### Point defects in crystals that contain selenium and their calculated maximum atomic spin moment and maximum gap near the Fermi level

These 6 point defects in crystals that contain selenium are listed with their maximum atomic spin moment and maximum gap near the Fermi level, which we calculated with HISS in the unnamed code. The crystal structures were relaxed beforehand with HSE06, a different method from the one used here.

| crystal | crystal structure | defect | max. spin moment of an atom (μB) | max. gap near the Fermi level (eV) |
|---|---|---|---|---|
| MgSe | zinc blende | far pair of Mn dopants, cell of 54 atoms | 4.598 | 3.778 |
| Mg2GaCuSe4 | I-42m | Cl-doped, cell of 40 atoms | 0.283 | 1.338 |
| BaSc2Se4O12 | P-1 | Fe-doped, cell of 38 atoms | 3.097 | 3.504 |
| Ga2SeS2 | I4_1md | Ga vacancy, cell of 39 atoms | 0.360 | 2.182 |
| Ga2TeSe2 | I4_1md | Sb-doped, cell of 30 atoms | 0.390 | 1.573 |
| ScSiSe3 | – | Tl-doped, sheet, cell of 40 atoms | 0.180 | 1.344 |

- On the whole, the crystals with a larger maximum atomic spin moment are also the ones with a larger maximum gap near the Fermi level.
- The trend fails for Cl-doped Mg2GaCuSe4 and Tl-doped ScSiSe3. Cl-doped Mg2GaCuSe4 leads in maximum atomic spin moment, 0.283 μB to 0.180 μB, and yet its maximum gap near the Fermi level of 1.338 eV is smaller than the 1.344 eV of Tl-doped ScSiSe3.
- Looking at maximum atomic spin moment, the range runs from 0.180 μB for Tl-doped ScSiSe3 up to 4.598 μB for MgSe (far pair of Mn dopants).
- Split the table: the 3 crystals that contain gallium average 0.344 μB in maximum atomic spin moment, the remaining ones 2.625 μB.